Density, formation energy and mean nearest-neighbour distance in a set of crystals that contain indium

For 16 crystals that contain indium, the density, formation energy and mean nearest-neighbour distance were calculated with PBE+D3(BJ) using CP2K. The results are collected in the following table. No calculation is involved in the mean atomic mass, which is fixed by the chemical formula.

```
crystal            density (g/cm³)  formation energy (eV/atom)  mean nearest-neighbour distance (Å)  mean atomic mass (u)
InTlTe5 (I-4)                  6.6                      -0.191                                2.890                 136.7
InSn3 (I4/mmm)                 7.2                       0.004                                3.326                 117.7
In2CuAg5 (Pm)                 10.0                      -0.011                                2.851                 104.1
GaIn3Te2Se2 (Cm)               5.5                      -0.430                                2.669                 103.4
Ga2InSb3 (P3m1)                5.5                      -0.088                                2.697                 103.3
Ga3InSb4 (Amm2)                5.5                      -0.094                                2.690                 101.4
In4SbAs3 (I-42m)               5.5                      -0.142                                2.680                 100.7
In4SbAs2P (Pmm2)               5.3                      -0.138                                2.635                  95.2
InAs (wurtzite)                5.5                      -0.174                                2.653                  94.9
InAs (P4/nmm)                  6.7                       0.019                                2.805                  94.9
In4Te3S3 (P2/m)                5.9                      -0.415                                2.705                  93.8
GaIn2As3 (Imm2)                5.4                      -0.213                                2.533                  87.4
InBiS3 (Cm)                    5.9                      -0.460                                2.605                  84.0
GaIn4As3P2 (Imm2)              5.1                      -0.214                                2.519                  81.6
AlGaIn2As4 (R3m)               5.0                      -0.245                                2.522                  78.3
GaIn2N3 (I-4m2)                6.6                      -0.109                                2.083                  56.9
```

Ordering the crystals by mean atomic mass shows that the mean nearest-neighbour distance mostly follows. Those with a higher mean atomic mass usually have a larger mean nearest-neighbour distance. Against this tendency, GaIn3Te2Se2 has a higher mean atomic mass than InAs (P4/nmm) (103.4 u and 94.9 u) but a smaller mean nearest-neighbour distance (2.669 Å and 2.805 Å). Among the entries, InSn3 has the largest mean nearest-neighbour distance, at 3.326 Å, and GaIn2N3 has the smallest mean nearest-neighbour distance, at 2.083 Å.